We calculated the minimum optical phonon frequency, maximum zone-centre phonon frequency without LO shift and entropy at 298 K of 15 crystals that contain tantalum with PET-OMAD-S, using UPET 0.3.1. The results are collected in the table.

| crystal | structure | min. optical phonon at Γ (cm⁻¹) | max. phonon at Γ, no LO shift (cm⁻¹) | entropy at 298 K (J/(K·mol of atoms)) |
|---|---|---|---|---|
| TaCu3Te4 | P-43m | 53.48 | 219.7 | 40.88 |
| Ta2Be | I4/mcm | 89.18 | 566.1 | 28.69 |
| Ta3Sb | Pm-3n | 90.32 | 218.5 | 37.15 |
| Hf2TaC2N | P-3m1 | 109.28 | 664.7 | 20.54 |
| Hf2TaC3 | P-3m1 | 112.42 | 658.2 | 20.21 |
| Ta2NbN3 | P-6m2 | 116.47 | 604.0 | 17.70 |
| TiTaNb2 | Heusler | 120.78 | 213.0 | 38.71 |
| TiTaAl6 | Cmmm | 123.97 | 369.2 | 23.85 |
| TaNbC2 | P4/mmm | 132.09 | 606.2 | 21.73 |
| LiTaO3 | R3c | 140.80 | 891.5 | 18.46 |
| TaW2N3 | R32 | 158.63 | 525.4 | 21.09 |
| TaAl3 | I4/mmm | 168.03 | 339.9 | 25.23 |
| TiTaC2 | R-3m | 184.23 | 712.8 | 16.82 |
| TaV2N3 | R32 | 283.50 | 655.0 | 13.81 |
| TaC | WC type | 445.05 | 479.9 | 21.76 |

The entropy at 298 K ranges from 13.81 J/(K·mol of atoms) for TaV2N3 to 40.88 J/(K·mol of atoms) for TaCu3Te4. If one sorts the crystals by maximum zone-centre phonon frequency without LO shift, the entropy at 298 K mostly moves the other way: a higher maximum zone-centre phonon frequency without LO shift tends to come with a lower entropy at 298 K. One exception is Hf2TaC2N. Its maximum zone-centre phonon frequency without LO shift is higher than that of Ta2NbN3 (664.7 cm⁻¹ against 604.0 cm⁻¹), and still its entropy at 298 K, at 20.54 J/(K·mol of atoms), is higher than that of Ta2NbN3, at 17.70 J/(K·mol of atoms). Averaged over the 4 crystals that contain nitrogen, the entropy at 298 K is 18.29 J/(K·mol of atoms). The remaining crystals give a mean of 26.68 J/(K·mol of atoms).